# Volume per atom and Fermi velocity in a set of crystals that contain platinum

The following table gives calculated values for the volume per atom and Fermi velocity of 6 crystals that contain platinum. All values come from HSEsol calculations performed in the unnamed plane-wave code.

```
crystal                volume per atom (Å³)  mean Fermi velocity (×10⁵ m/s)
PdPtSi (half-Heusler)                  14.9                            7.55
PtRu3 (Cu3Au type)                     13.4                            7.74
Al3Pt (Cu3Au type)                     14.7                            7.86
CoPtSi (half-Heusler)                  13.2                            9.62
PtSiGe (half-Heusler)                  16.5                           11.03
PtRhSi (half-Heusler)                  14.3                           11.34
```

No clear relation between the Fermi velocity and the volume per atom appears in this table.